Gap between filled and empty levels and maximum atomic spin moment for a set of copper-doped crystals

This table holds the gap between filled and empty levels and maximum atomic spin moment that I calculated for 12 copper-doped crystals. The calculations were done with HSE06 in VASP 6.6.1. For the structures, I used those obtained earlier by relaxation with PBE.

```
crystal,crystal structure,defect,gap between filled and empty levels (eV),max. spin moment of an atom (μB)
Cs4PdPtC4,P-3m1,"Cu-doped, cell of 40 atoms",0.00,0.03
Ga2CdTe4,I-4,"Cu-doped, cell of 35 atoms",0.05,0.16
MgZnCd2Te4,I-4,"Cu-doped, cell of 32 atoms",0.24,0.16
CdHgS2,Cm,"Cu-doped, cell of 36 atoms",0.53,0.43
MgZn5S6,Cm,"Cu-doped, cell of 36 atoms",0.95,0.50
MgZnO2,P3m1,"Cu-doped, cell of 32 atoms",0.00,0.62
CdAl2O4,spinel,"Cu-doped, cell of 28 atoms",0.00,0.64
Cd2SnO4,Pbam,"Cu-doped, cell of 28 atoms",1.85,0.71
ZnSb2O4,P4_2/mbc,"Cu-doped, cell of 28 atoms",3.62,0.75
MgZn5O6,R3,"Cu-doped, cell of 24 atoms",2.48,0.79
ZnWO4,P2/c,"Cu-doped, cell of 24 atoms",2.95,0.80
MnCO3,R-3c,"Cu-doped, cell of 40 atoms",1.53,4.61
```

Of all the crystals, Cu-doped MnCO3 has the largest maximum atomic spin moment, at 4.61 μB, and Cu-doped Cs4PdPtC4 has the smallest, at 0.03 μB. Sorting by gap between filled and empty levels shows a tendency: the crystals with a larger gap between filled and empty levels mostly have a larger maximum atomic spin moment. Cu-doped MgZnCd2Te4 and Cu-doped MgZnO2 are an exception. Cu-doped MgZnCd2Te4 has the larger gap between filled and empty levels (0.24 eV against 0.00 eV). Yet its maximum atomic spin moment is smaller, at 0.16 μB against 0.62 μB.